Energy above the bulk and density of states near the Fermi level of sheets that contain sulfur

In this section I turn to 7 sheets that contain sulfur. Their energy above the bulk and density of states near the Fermi level, as listed below, come from calculations with vdW-DF-cx that I carried out in SIESTA.

```
crystal           form  energy above the bulk (J/m²)  DOS within 0.2 eV of the Fermi level (states/eV per atom)
SnTeS         3 layers                           0.4                                                       0.37
TiSnS4    single layer                           0.4                                                       0.18
VSnS4     single layer                           0.5                                                       0.43
VWMoS6    single layer                           0.5                                                       0.45
Al2CuS4   single layer                           0.8                                                       0.38
TaWTe2S2      2 layers                           0.6                                                       0.70
Nb2PdS6   single layer                           0.4                                                       0.16
```

The density of states near the Fermi level ranges from 0.16 states/eV per atom for Nb2PdS6 to 0.70 states/eV per atom for TaWTe2S2. By and large, energy above the bulk and density of states near the Fermi level move in the same direction in this table. A counterexample: Al2CuS4 (energy above the bulk 0.8 J/m², density of states near the Fermi level 0.38 states/eV per atom) and VWMoS6 (energy above the bulk 0.5 J/m², density of states near the Fermi level 0.45 states/eV per atom). The energy above the bulk of Al2CuS4 is higher, yet its density of states near the Fermi level is lower.